A table of crystals of space group I-4m2 that contain selenium with their density, elastic constant C13, Debye temperature and elastic constant C11

In this exercise we examine 18 crystals of space group I-4m2 that contain selenium. The table reports their density, elastic constant C13, Debye temperature and elastic constant C11, each calculated with Stillinger-Weber as implemented in LAMMPS 22 Jul 2025.

| crystal | density (g/cm³) | C13 (GPa) | elastic Debye temperature (K) | C11 (GPa) |
|---|---|---|---|---|
| Zn3TeSe2 | 5.391 | 55 | 274.63 | 132.16 |
| Zn5Se2S3 | 4.587 | 63 | 298.71 | 121.43 |
| Cd7Se2S5 | 5.115 | 38 | 305.83 | 112.34 |
| Cd3SeS2 | 5.161 | 38 | 301.92 | 111.25 |
| Zn3Te2Se | 5.538 | 52 | 247.91 | 108.94 |
| Cd3Hg2SeS4 | 6.150 | 43 | 256.70 | 106.21 |
| Cd2HgSeS2 | 6.087 | 44 | 256.71 | 106.05 |
| Zn2HgSe2S | 6.132 | 58 | 245.14 | 99.03 |
| Cd2HgSe2S | 6.341 | 40 | 237.52 | 97.02 |
| Hg7Se2S5 | 7.873 | 52 | 190.63 | 95.97 |
| Hg3SeS2 | 7.902 | 51 | 188.78 | 94.72 |
| Zn5Te4Se | 5.590 | 47 | 228.38 | 93.00 |
| Zn2CdTe2Se | 5.680 | 46 | 224.40 | 81.68 |
| ZnCd4Te4Se | 5.823 | 35 | 202.36 | 79.61 |
| Cd3Te2Se | 5.844 | 34 | 206.66 | 77.94 |
| Cd2HgTe2Se | 6.632 | 35 | 184.76 | 74.76 |
| Hg5Te3Se2 | 8.164 | 38 | 147.27 | 68.41 |
| Hg5Te4Se | 8.126 | 36 | 142.58 | 65.96 |

Among these crystals, Hg5Te3Se2 has the highest density and Zn5Se2S3 the lowest. On the whole, crystals with a higher density have a lower Debye temperature. One exception is Cd3Hg2SeS4. Its density of 6.150 g/cm³ exceeds the 5.680 g/cm³ of Zn2CdTe2Se, while its Debye temperature, at 256.70 K, is higher than that of Zn2CdTe2Se, at 224.40 K. If we separate the 9 crystals that contain mercury from the rest, we find a mean density of 7.045 g/cm³ for them and of 5.414 g/cm³ for the others.